# Crystals of space group P-3m1: lattice parameter a and density of states near the Fermi level

The following table gives lattice parameter a and density of states near the Fermi level for 18 crystals of space group P-3m1. Each value is a calculated one. The method is PBE+D3(BJ), and the program is GPAW 26.7.0.

```
crystal     a (Å)  DOS within 0.2 eV of the Fermi level (states/eV per atom)
LiTa2S4      3.32                                                       0.38
GaSbBr       4.15                                                       0.41
LiMo3S6      3.20                                                       0.56
PtAs2        3.58                                                       0.41
Ti3Te2Se4    3.54                                                       0.39
TaSn2Se2S4   3.61                                                       0.25
ZrNbSe4      3.57                                                       0.47
LiMo3Se6     3.28                                                       0.54
ZrTeSe       3.80                                                       0.26
VSn2S6       3.55                                                       0.29
NbSeS        3.37                                                       0.89
GaSbI        4.25                                                       0.39
TiTaTe4      3.66                                                       0.59
TiSnSe4      3.68                                                       0.21
Ga2SeS2      3.69                                                       0.43
LiHgB2C2     2.75                                                       0.23
TiSeS        3.38                                                       0.27
GaSbCl       4.12                                                       0.34
```

There is no clear trend between the density of states near the Fermi level and the lattice parameter a among these crystals.